The Young's modulus and lattice parameter a of crystals of the Cu3Au type

The table lists the Young's modulus and lattice parameter a of 10 crystals of the Cu3Au type, calculated with r2SCAN in VASP. Only the mean atomic mass is taken directly from the formula.

| crystal | Young's modulus (GPa) | a (Å) | mean atomic mass (u) |
|---|---|---|---|
| ZrAl3 | 183.10 | 4.08 | 43.0 |
| La3Mg | 48.67 | 5.14 | 110.3 |
| TiNi3 | 271.72 | 3.58 | 56.0 |
| TiPd3 | 240.81 | 3.90 | 91.8 |
| LaSn3 | 75.70 | 4.79 | 123.8 |
| Pt3Ge | 145.32 | 3.94 | 164.5 |
| YPd3 | 155.88 | 4.10 | 102.0 |
| Cu3Pd | 141.36 | 3.68 | 74.3 |
| Ni3Ru | 269.70 | 3.56 | 69.3 |
| ScAl3 | 183.66 | 4.09 | 31.5 |

On the whole, the Young's modulus falls as the lattice parameter a rises, though not in every case. An exception is ScAl3: its lattice parameter a is larger than that of Cu3Pd (4.09 Å against 3.68 Å), yet its Young's modulus is higher (183.66 GPa against 141.36 GPa). At the extremes of Young's modulus stand TiNi3 with 271.72 GPa and La3Mg with 48.67 GPa. TiPd3 and Pt3Ge have nearly the same lattice parameter a, 3.90 Å and 3.94 Å, but clearly different values of Young's modulus, 240.81 GPa and 145.32 GPa.